We calculated the density, minimum direct gap and volume per atom of 7 crystals of space group P-6m2 with WC as implemented in GPAW, and the table that follows reports the values obtained.

```
crystal,density (g/cm³),minimum direct gap (eV),volume per atom (Å³)
ZrSiO4,2.175,5.10,23.319
HfSiO4,3.213,4.96,23.306
SnSiO4,2.597,2.83,22.463
LaYO3,4.524,2.14,20.247
LaLuO3,6.099,2.08,19.703
LaScO3,4.202,1.96,18.325
SiGe,3.905,0.43,21.413
```

The density spans a range from 2.175 g/cm³ for ZrSiO4 up to 6.099 g/cm³ for LaLuO3. On the whole, the density is lower where the volume per atom is larger, even if not every pair of crystals follows this pattern. One pair that departs from this trend is HfSiO4 and SnSiO4. Although the volume per atom of HfSiO4 is larger (23.306 Å³ compared with 22.463 Å³), its density of 3.213 g/cm³ is higher than the 2.597 g/cm³ found for SnSiO4. Although HfSiO4 has the larger volume per atom, it is the denser of the two, because its atoms are heavier on average: 45 u against 35 u for SnSiO4. As density is the mean atomic mass divided by the volume per atom, this difference in mass accounts for the result.